### Table of distance to the site's neighbours and change in volume per atom for point defects in crystals that contain iodine

The distance to the site's neighbours and change in volume per atom in the following table are calculated values. They were obtained with PET-OMat-S+D3(BJ) in UPET for 10 point defects in crystals that contain iodine.

\begin{tabular}{lrrrr}
\hline
crystal & crystal structure & defect & mean distance to neighbours (Å) & change in volume (\%) \\
\hline
SbI3 & R-3 & 12.5\% Zn & 2.86 & -1.75 \\
MgI2 & CdI2 type & Se-doped, cell of 27 atoms & 2.57 & -1.59 \\
CuI & wurtzite & Se-doped, cell of 36 atoms & 2.32 & -1.53 \\
BeI2 & Ibam & 25\% B & 2.39 & -1.26 \\
SbSeI & Pnma & 12.5\% Te & 2.99 & -1.20 \\
SbSI & Pnma & Te-doped, cell of 24 atoms & 2.97 & -1.15 \\
LuIO & P4/nmm & Br-doped, cell of 24 atoms & 3.65 & -0.79 \\
AgI & wurtzite & Br-doped, cell of 36 atoms & 2.72 & -0.75 \\
Bi2TeI & R-3m & 12.5\% Br & 3.03 & 0.07 \\
Sb2SeSI2 & P2\_1/m & 12.5\% Pb & 3.08 & 0.78 \\
\hline
\end{tabular}

If you compare the distance to the site's neighbours and the change in volume per atom column, you will see that a larger distance to the site's neighbours mostly goes with a larger change in volume per atom. Not every pair fits. Take SbI3 with 12.5% Zn (distance to the site's neighbours 2.86 Å, change in volume per atom -1.75 %) and BeI2 with 25% B (distance to the site's neighbours 2.39 Å, change in volume per atom -1.26 %): SbI3 with 12.5% Zn has the larger distance to the site's neighbours, yet its change in volume per atom is smaller. SbSeI with 12.5% Te (distance to the site's neighbours 2.99 Å, change in volume per atom -1.20 %) and Bi2TeI with 12.5% Br (distance to the site's neighbours 3.03 Å, change in volume per atom 0.07 %) show that two crystals with nearly equal distance to the site's neighbours can differ clearly in change in volume per atom.